Minimum optical phonon frequency, band gap and refractive index of crystals of space group R3m

We calculated the minimum optical phonon frequency, band gap and refractive index of 10 crystals of space group R3m with PBEsol, using VASP 6.6.1, and collected the results in the table below.

```
crystal    min. optical phonon at Γ (cm⁻¹)  band gap (eV)  long-wavelength refractive index
LiBrO3                               −26.9            3.6                               1.7
VGa3O7                                40.0            3.3                               2.0
NaAsCO                                10.6            2.8                               1.6
ZrSnO3                               136.2            2.7                               2.4
LiAgCl2                               34.9            2.2                               1.8
KLaBrN                                71.2            2.0                               2.2
SrCaNF                               123.7            1.8                               2.2
Al4InN5                               78.7            1.3                               2.3
NaPTeSe                               93.4            0.6                               4.4
B5Sb2AsP2                             73.2            0.3                               3.2
```

As a rule, a higher refractive index comes with a higher minimum optical phonon frequency here, with some exceptions. Compare B5Sb2AsP2 and SrCaNF. The refractive index is 3.2 for B5Sb2AsP2 and 2.2 for SrCaNF, so B5Sb2AsP2 has the higher refractive index. Still, its minimum optical phonon frequency of 73.2 cm⁻¹ is lower than the 123.7 cm⁻¹ of SrCaNF. The highest minimum optical phonon frequency belongs to ZrSnO3 (136.2 cm⁻¹), the lowest minimum optical phonon frequency to LiBrO3 (−26.9 cm⁻¹). Read any negative entry as an imaginary frequency. A mode like that tells us this form of the structure is not stable.